Using CP2K with rev-vdW-DF2, we obtained the formation energy and volume per atom of 8 crystals that contain thallium, listed in the table below. No calculation was needed for the mean atomic mass, which follows from the formula.

| crystal | formation energy (eV/atom) | volume per atom (Å³) | mean atomic mass (u) |
|---|---|---|---|
| TaTlSe4 (P-6m2) | -0.22 | 24.46 | 117 |
| Tl4SeS3 (Fmm2) | -0.32 | 27.40 | 124 |
| Tl2SeS (Ima2) | -0.30 | 28.08 | 130 |
| TlSe (I4/mcm) | -0.27 | 29.38 | 142 |
| Rb2ScTlCl6 (P4/mmm) | -1.88 | 32.66 | 63 |
| Cs2ScTlCl6 (P4/mmm) | -1.95 | 33.18 | 73 |
| CsRbYTlCl6 (F-43m) | -2.12 | 35.96 | 72 |
| CsRbTlBiCl6 (F-43m) | -1.56 | 37.34 | 84 |

In most pairs of crystals, the one with the higher formation energy has the smaller volume per atom. TlSe and Tl4SeS3 go against this tendency. TlSe has the higher formation energy (-0.27 eV/atom against -0.32 eV/atom), yet its volume per atom, 29.38 Å³, is larger than that of Tl4SeS3, 27.40 Å³. Averaged over the 4 crystals that contain selenium, the volume per atom is 27.33 Å³. The remaining crystals average 34.78 Å³.